# Crystals of space group P3m1: lattice parameter a, elastic constant C44, elastic constant C11 and elastic constant C12

Each row of the table is one of 9 crystals of space group P3m1, and the columns give the lattice parameter a, elastic constant C44, elastic constant C11 and elastic constant C12. These numbers were not measured but calculated, with SevenNet-l3i5+D3(BJ) in SevenNet.

<table>
<tr><th>crystal</th><th>a (Å)</th><th>C44 (GPa)</th><th>C11 (GPa)</th><th>C12 (GPa)</th></tr>
<tr><td>GaAlAs2</td><td>4.0096</td><td>23</td><td>105.87</td><td>52.0</td></tr>
<tr><td>Cd3Hg3Se5S</td><td>4.3207</td><td>10</td><td>65.61</td><td>45.9</td></tr>
<tr><td>Zn2Cd5HgSe8</td><td>4.2427</td><td>11</td><td>67.13</td><td>43.7</td></tr>
<tr><td>Sn4SeS7</td><td>3.6820</td><td>8</td><td>108.74</td><td>39.9</td></tr>
<tr><td>Cd3HgTe2Se2</td><td>4.4766</td><td>9</td><td>54.18</td><td>38.8</td></tr>
<tr><td>AlIn2P3</td><td>4.0459</td><td>29</td><td>109.40</td><td>37.0</td></tr>
<tr><td>CaLiGaAs2</td><td>4.1295</td><td>25</td><td>78.47</td><td>34.6</td></tr>
<tr><td>CuAgI2</td><td>4.3264</td><td>5</td><td>43.50</td><td>30.8</td></tr>
<tr><td>HgPb2I6</td><td>4.4536</td><td>4</td><td>18.62</td><td>16.8</td></tr>
</table>

Comparing any two crystals in the table, the one with the higher elastic constant C11 will usually have the higher elastic constant C44 too. This is a general pattern rather than a rule without exceptions. One exception is given by Sn4SeS7 and Zn2Cd5HgSe8, with values of elastic constant C11 of 108.74 GPa and 67.13 GPa and values of elastic constant C44 of 8 GPa and 11 GPa. Here the crystal with the higher elastic constant C11, Sn4SeS7, has the lower elastic constant C44. Looking only at the elastic constant C11, we could hardly tell Sn4SeS7 (108.74 GPa) from AlIn2P3 (109.40 GPa). Their elastic constant C44, however, is clearly different, with 8 GPa for Sn4SeS7 and 29 GPa for AlIn2P3.